The band gaps given here for 15 crystals that contain aluminium were calculated, with r2SCAN+D3(BJ) as the method and VASP 6.6.1 as the code. The geometries used here come from an earlier relaxation with PBEsol. Keep in mind that the mean atomic mass comes from the formula alone, not from the calculations.

| crystal | structure | band gap (eV) | mean atomic mass (u) |
|---|---|---|---|
| AlInBiAs | Pmm2 | 0.000 | 106.43 |
| NdAlAu | P6_3/mmc | 0.000 | 122.73 |
| AlGa2SbAs2 | P3m1 | 0.221 | 73.01 |
| AlIn3N4 | R3m | 0.462 | 53.43 |
| Al2SbP | P3m1 | 0.694 | 51.67 |
| AlGa4Sb5 | I-4 | 0.774 | 91.47 |
| Al5Sb4As | R3m | 0.801 | 69.69 |
| AlGaInAs3 | Pmm2 | 0.981 | 72.72 |
| Al3SbAs2 | P3m1 | 1.076 | 58.76 |
| AlIn4P5 | R3m | 1.458 | 64.11 |
| AlGaInN3 | Imm2 | 1.602 | 42.26 |
| InAlN2 | P4/mmm | 1.894 | 42.45 |
| Al2AsP | P3m1 | 2.060 | 39.96 |
| Al3InN4 | Pm-3m | 2.709 | 31.47 |
| AlN | wurtzite | 4.796 | 20.49 |

- Splitting the table helps here: 5 crystals contain nitrogen, with a mean band gap of 2.293 eV, while the other crystals average 0.806 eV.
- In most cases, the crystal with the larger band gap has the lower mean atomic mass.
- Compare AlGaInAs3 and AlIn3N4: AlGaInAs3 has a larger band gap, 0.981 eV against 0.462 eV, and still its mean atomic mass of 72.72 u is higher than the 53.43 u of AlIn3N4.